For 6 films with (10-10) faces that contain oxygen, the minimum direct gap and electron affinity were calculated with PBE using VASP, and the results are given in the following table. Prior to these calculations, PBEsol had been used to relax the crystal structures.

| crystal | crystal structure | film | minimum direct gap (eV) | electron affinity (eV) |
|---|---|---|---|---|
| ZnO(10-10) | wurtzite | 8.4 Å | 1.03 | 4.74 |
| Al2GaInO6(10-10) | P-3m1 | 8.2 Å | 1.83 | 4.30 |
| AlInO3(10-10) | P6_3/mmc | 11.3 Å | 1.48 | 4.18 |
| SiO2(10-10) | P3_121 | 10.0 Å | 3.86 | 3.95 |
| Mg3ZnO4(10-10) | – | 12 Å, Zn at the surface | 2.63 | 3.57 |
| MgO(10-10) | – | 12 Å, Mg at the surface | 3.14 | 2.16 |

Crystals with a larger minimum direct gap tended to have a smaller electron affinity. Compared with AlInO3(10-10), Al2GaInO6(10-10) had a larger minimum direct gap, 1.83 eV against 1.48 eV, and yet a larger electron affinity, 4.30 eV against 4.18 eV, contrary to the tendency. The largest minimum direct gap in the table was that of SiO2(10-10) (3.86 eV), and the smallest was that of ZnO(10-10) (1.03 eV).